## Point defects in crystals that contain magnesium: substitution energy and maximum gap near the Fermi level

The substitution energy and maximum gap near the Fermi level shown here were calculated for 16 point defects in crystals that contain magnesium with GPAW 26.7.0 at the PBEsol level.

| crystal | crystal structure | defect | substitution energy (eV) | max. gap near the Fermi level (eV) |
|---|---|---|---|---|
| Mg2ZnO3 | P-3m1 | Al-doped, cell of 24 atoms | -0.83 | 3.0 |
| MgAl2S4 | Pnma | Hg-doped, cell of 28 atoms | 3.76 | 2.4 |
| MgTe | wurtzite | P-doped, cell of 36 atoms | 2.08 | 2.4 |
| MgTa2O6 | Pmn2_1 | N-doped, cell of 36 atoms | 5.22 | 1.8 |
| MgZnTe2 | R3m | Li-doped, cell of 28 atoms | 0.06 | 1.6 |
| Mg5ZnO6 | Cmmm | Sb-doped, cell of 24 atoms | 7.57 | 1.5 |
| Lu2MgS4 | spinel | Cd-doped, cell of 28 atoms | 1.59 | 1.5 |
| Mg4Se3S | Pm | Sb-doped, cell of 32 atoms | 3.77 | 1.5 |
| MgTiB2O6 | R-3 | Bi-doped, cell of 40 atoms | 6.80 | 1.4 |
| Mg3Zn3SeS5 | P3m1 | Hg-doped, cell of 36 atoms | 1.16 | 1.4 |
| Mg2C3 | Pnnm | Y-doped, cell of 40 atoms | -0.25 | 1.3 |
| MgZnSnO4 | Imma | Bi-doped, cell of 28 atoms | 2.97 | 1.0 |
| KNaMg2As2 | Pmm2 | Si-doped, −1.5% biaxial strain in the (100) plane, cell of 24 atoms | 2.36 | 0.9 |
| MgCd2SeS2 | Cm | Br-doped, −2.4% biaxial strain in the (11-20) plane, cell of 24 atoms | 1.06 | 0.8 |
| MgHgS2 | R3m | Tl-doped, +1.5% biaxial strain in the (0001) plane, cell of 28 atoms | 0.59 | 0.6 |
| MgTiIn2N4 | P-6m2 | Cd-doped, cell of 32 atoms | 1.51 | 0.4 |

The substitution energy ranges from -0.83 eV for Al-doped Mg2ZnO3 to 7.57 eV for Sb-doped Mg5ZnO6. Compared crystal by crystal, substitution energy and maximum gap near the Fermi level follow no recognizable pattern. Defect energies are given for neutral defects, with atoms exchanged with the pure elements.